Results for crystals that contain gallium: minimum direct gap, density and mean nearest-neighbour distance

We calculated the minimum direct gap, density and mean nearest-neighbour distance of 14 crystals that contain gallium with r2SCAN, using VASP. The results are collected in the table.

```
crystal	structure	minimum direct gap (eV)	density (g/cm³)	mean nearest-neighbour distance (Å)
YGaO3	R3c	4.7	6.1	2.007
LiGaO2	P6_3/mmc	3.5	4.2	1.826
ScNb2GaO8	C222	2.5	4.6	1.956
Al3Ga2P5	R3m	2.4	3.1	2.365
Zn2GaIn3O8	R-3m	2.1	6.6	2.043
Al2Ga3InN6	Pm	1.9	5.5	1.923
AlGaAsP	P3m1	1.7	3.9	2.393
GaBiTeS2	Imm2	1.5	4.7	2.468
AlGaBP3	P3m1	1.3	3.2	2.165
Ga4As3P	R3m	1.2	5.0	2.415
AlGaSbAs	P3m1	0.7	4.7	2.514
Ga4Sb3P	P-4m2	0.4	5.3	2.565
MgScGa	half-Heusler	0.4	3.4	2.791
GaIn3Te2Se2	F222	0.3	5.7	2.889
```

In this table, the mean nearest-neighbour distance and the density showed no clear relation to each other. Averaged over the 3 crystals that contain indium, the density was 5.9 g/cm³. For the remaining crystals the mean was 4.4 g/cm³. The highest density in the table was found for Zn2GaIn3O8, at 6.6 g/cm³. The lowest density was that of Al3Ga2P5, at 3.1 g/cm³.